Calculations with HSE03 in the unnamed plane-wave code gave the band gaps of 9 crystals of three elements. The table shows the results. A separate relaxation with PBE gave the crystal structures used here. Unlike the other columns, the mean atomic mass is not computed. It is fixed by the formula.

| crystal | structure | band gap (eV) | mean atomic mass (u) |
|---|---|---|---|
| ScAsO4 | I-4 | 6.1 | 30.6 |
| YTaO4 | P2/c | 5.4 | 55.6 |
| SnSiO4 | I-4 | 4.7 | 35.1 |
| Cs2SnCl6 | Fm-3m | 3.7 | 66.4 |
| ZrCoP | half-Heusler | 1.8 | 60.4 |
| ZrCoAs | half-Heusler | 1.7 | 75.0 |
| ZrCoSb | half-Heusler | 1.4 | 90.6 |
| VFeSb | half-Heusler | 1.3 | 76.2 |
| Cs2WCl6 | Fm-3m | 0.0 | 73.6 |

In most cases, a higher mean atomic mass comes with a smaller band gap. ZrCoSb and Cs2WCl6 go against this trend. ZrCoSb has the higher mean atomic mass of the two, 90.6 u against 73.6 u. Yet its band gap is larger: 1.4 eV against 0.0 eV. The smallest band gap belongs to Cs2WCl6 (0.0 eV). The largest belongs to ScAsO4 (6.1 eV). In the series ZrCoP 1.8 eV, ZrCoAs 1.7 eV, ZrCoSb 1.4 eV, one element moves down its group. The band gap decreases with each step. The 3 crystals that contain oxygen have a mean band gap of 5.4 eV. The others have a mean of 1.6 eV.